### Mean nearest-neighbour distance, band gap and surface energy in a set of films with (110) faces

We calculated the mean nearest-neighbour distance, band gap and surface energy of 7 films with (110) faces with PBE+D4 in CP2K, and the table collects the results.

| crystal | crystal structure | film | mean nearest-neighbour distance (Å) | band gap (eV) | surface energy (J/m²) |
|---|---|---|---|---|---|
| KCl(110) | CsCl type | 16.3 Å | 3.26 | 4.283 | 0.267 |
| TeSe(110) | P4/mmm | 11.6 Å | 2.89 | 0.000 | 0.364 |
| SrCaSbI(110) | P4/mmm | 9.9 Å | 3.18 | 0.477 | 0.375 |
| CaSO4(110) | F-43m | 9.0 Å | 1.61 | 3.918 | 0.428 |
| CdSe(110) | zinc blende | 6.5 Å | 2.62 | 1.508 | 0.471 |
| CuSe(110) | zinc blende | 9.6 Å | 2.35 | 0.000 | 0.660 |
| GaP(110) | zinc blende | 7.7 Å | 2.34 | 1.267 | 1.077 |

Among these crystals, CaSO4(110) has the smallest mean nearest-neighbour distance, 1.61 Å, while that of KCl(110) is largest, 3.26 Å. The mean nearest-neighbour distance and the surface energy tend to move in opposite directions: a larger mean nearest-neighbour distance usually means a lower surface energy. The tendency does not hold for CuSe(110) and CaSO4(110). Although CuSe(110) has the larger mean nearest-neighbour distance, 2.35 Å compared with 1.61 Å, its surface energy of 0.660 J/m² is higher than the 0.428 J/m² of CaSO4(110).